The mean nearest-neighbour distance and band gap shown here for 13 sheets that contain tin are calculated values. CP2K 2026.2 was used, with LDA as the method.

| crystal | form | mean nearest-neighbour distance (Å) | band gap (eV) |
|---|---|---|---|
| GeSnBi4Se8 | single layer | 2.7999 | 0.0 |
| GeSn3Te4Se4 | single layer | 2.7174 | 0.0 |
| Sn2Pb2Se5S | single layer | 2.6958 | 0.0 |
| ZrSnTeSe3 | single layer | 2.6715 | 0.0 |
| ZnSnTeSe | 2 layers | 2.6500 | 0.0 |
| GeSn2TeSe5 | single layer | 2.6320 | 0.0 |
| Sn2Pb2SeS5 | single layer | 2.6088 | 0.0 |
| PbSnS2 | 2 layers | 2.5866 | 0.8 |
| ZrSnSe2S2 | single layer | 2.5863 | 0.0 |
| Sn3Se2S4 | single layer | 2.5753 | 1.2 |
| MoSnSe4 | single layer | 2.5447 | 0.0 |
| SiSnSe4 | single layer | 2.5034 | 0.0 |
| SiSnTe2S2 | 2 layers | 2.4901 | 0.0 |

The mean nearest-neighbour distance of GeSnBi4Se8, 2.7999 Å, is the largest value in the table. At the other end, 2.4901 Å is obtained for SiSnTe2S2. In this table, mean nearest-neighbour distance and band gap do not appear to be related in any clear way. The mean nearest-neighbour distance of PbSnS2, 2.5866 Å, is close to that of ZrSnSe2S2, 2.5863 Å. The band gap, however, is 0.8 eV for PbSnS2 and 0.0 eV for ZrSnSe2S2.